### Minimum direct gaps for a set of crystals of space group I4_1/amd

For 12 crystals of space group I4_1/amd, the minimum direct gaps were calculated with PBEsol using CP2K 2026.2. The values are given below. Geometries were taken from a previous relaxation with r2SCAN. The column with the mean atomic mass is derived from the formula, not from the calculated results.

```
crystal  minimum direct gap (eV)  mean atomic mass (u)
Ag2PbO2                    1.113                 90.99
CaAg2O2                    1.208                 57.56
SrAg2O2                    1.320                 67.07
BaAg2O2                    1.646                 77.01
SrCu2O2                    1.705                 49.34
InPO4                      2.967                 34.96
ZrHfO4                     3.554                 55.62
ZrO2                       4.076                 41.07
HfO2                       4.745                 70.16
ScPO4                      4.790                 23.32
YPO4                       5.933                 30.65
LuPO4                      5.955                 44.99
```

Of all entries, LuPO4 has the largest minimum direct gap, at 5.955 eV, while Ag2PbO2 has the smallest minimum direct gap, at 1.113 eV. Minimum direct gap and mean atomic mass run roughly against each other: the crystals with a larger minimum direct gap mostly have a lower mean atomic mass. An exception is found for HfO2 and SrCu2O2: HfO2 has the larger minimum direct gap of the two (4.745 eV against 1.705 eV), yet its mean atomic mass is higher (70.16 u against 49.34 u).